Maximum shift of a host atom, outward shift of the neighbours and defect formation energy of point defects in crystals that contain silicon

I ran PET-OMAD-S calculations in UPET for 19 point defects in crystals that contain silicon and collected their maximum shift of a host atom, outward shift of the neighbours and defect formation energy in the table below.

\begin{tabular}{lrrrrr}
\hline
crystal & crystal structure & defect & max. shift of a host atom (Å) & mean outward shift of neighbours (Å) & defect formation energy (eV) \\
\hline
ZrTi3Si8 & Amm2 & Si vacancy (next to 6 Si, 4 Ti and 2 Zr), cell of 35 atoms & 0.160 & -0.02 & 1.3 \\
Si2GeC & P3m1 & C-on-Si antisite (3-fold site), cell of 36 atoms & 0.740 & -0.27 & 4.6 \\
SiC & P6\_3mc & Si-on-C antisite (site 1 of 2), +3.6\% biaxial strain in the (0001) plane, cell of 32 atoms & 0.259 & 0.23 & 2.7 \\
Ti3NbSi4 & Pmmm & Ti-on-Si antisite (site 1 of 2), cell of 32 atoms & 0.172 & 0.00 & 0.2 \\
SiGe & Cm & Ge vacancy (site 1 of 6), cell of 35 atoms & 1.615 & -0.58 & 2.6 \\
Si5Sn3 & P3m1 & Sn vacancy (next to 1 Si and 3 Sn), cell of 31 atoms & 0.591 & -0.51 & 0.1 \\
Si4Ge2SnC3 & R3m & Ge-on-Si antisite (site 2 of 4), cell of 30 atoms & 0.067 & 0.05 & 0.2 \\
Si4Ge3 & Cm & Ge-on-Si antisite (site 4 of 8), cell of 28 atoms & 0.039 & 0.04 & 0.0 \\
Si9Ge & R3m & Ge-on-Si antisite (site 2 of 9), cell of 30 atoms & 0.036 & 0.04 & 0.0 \\
TiSiGe & P2/c & Ti-on-Si antisite, cell of 24 atoms & 0.172 & 0.03 & 0.6 \\
Si4GeC3 & Cm & Si-on-Ge antisite, cell of 32 atoms & 0.026 & -0.02 & -0.3 \\
ZrTaSi2 & R-3m & Zr vacancy, cell of 27 atoms & 0.549 & -0.41 & 2.5 \\
HfTaSi2 & R-3m & Hf vacancy, cell of 27 atoms & 0.541 & -0.41 & 2.1 \\
TaSiC2 & P6\_3mc & Si-on-C antisite (4-fold site), cell of 32 atoms & 0.663 & 0.34 & 2.7 \\
HfReSi & P-62m & Hf-on-Re antisite, cell of 27 atoms & 0.074 & 0.05 & 1.3 \\
SrPtSi & P2\_13 & Sr vacancy, cell of 23 atoms & 0.146 & -0.01 & 3.0 \\
SiGe4 & C2/m & Si-on-Ge antisite (site 4 of 4), cell of 30 atoms & 0.042 & -0.04 & 0.0 \\
Si3SnC4 & Cm & Sn-on-Si antisite (site 1 of 3), cell of 32 atoms & 0.214 & 0.17 & 2.4 \\
TiTaSiC3 & Imm2 & Ta-on-Ti antisite, cell of 30 atoms & 0.022 & 0.02 & 0.6 \\
\hline
\end{tabular}

Crystals with a larger maximum shift of a host atom tend to have a higher defect formation energy as well, though not in every case. An example against the trend: the Sn vacancy in Si5Sn3 has a larger maximum shift of a host atom than the Sr vacancy in SrPtSi, 0.591 Å compared with 0.146 Å, and still a lower defect formation energy, 0.1 eV compared with 3.0 eV. The Ge vacancy in SiGe has the largest maximum shift of a host atom in the table, at 1.615 Å, and the Ta-on-Ti antisite in TiTaSiC3 the smallest maximum shift of a host atom, at 0.022 Å.

The defects are neutral, and their energies are for atoms exchanged with the pure elements.